For 10 crystals that contain silicon, I calculated the formation energy, effective hole mass, mean nearest-neighbour distance and band gap with r2SCAN+SOC in the unnamed code, and the results are in the table below.

```
crystal	structure	formation energy (eV/atom)	hole mass (mₑ)	mean nearest-neighbour distance (Å)	band gap (eV)
Si5GeC6	P3m1	-0.2339	0.59	1.89	2.1
Cd2SiGeP4	I-4	-0.2307	0.27	2.34	1.6
Si5SnC6	P3m1	-0.0712	0.75	1.90	1.2
Cd2SiGeAs2P2	C2	-0.2003	0.19	2.38	1.2
MgCuAgSiSe4	I-4	-0.6150	0.40	2.39	1.1
Si11Ge	P3m1	0.0036	0.23	2.36	0.7
MgZnSi2Sb2As2	C2	-0.1688	0.16	2.48	0.6
Cd2SiGeAs4	I-4	-0.1820	0.10	2.45	0.5
ZnSiSbAs	I2_12_12_1	-0.1154	0.14	2.47	0.5
CdAg2SiTe4	I-42m	-0.2132	0.14	2.64	0.4
```

Si5SnC6 has the largest effective hole mass in the table, at 0.75 mₑ, and Cd2SiGeAs4 the smallest, at 0.10 mₑ. Where the band gap is larger, the effective hole mass tends to be larger too. Cd2SiGeP4 doesn't follow this. Its band gap is larger than that of Si5SnC6 (1.6 eV against 1.2 eV), yet its effective hole mass, 0.27 mₑ, is smaller than the 0.75 mₑ of Si5SnC6. Averaged over the 4 crystals that contain arsenic, the effective hole mass comes to 0.15 mₑ. For the rest it is 0.40 mₑ.

These results don't settle which of the crystals can be made. A few of them exist only on paper.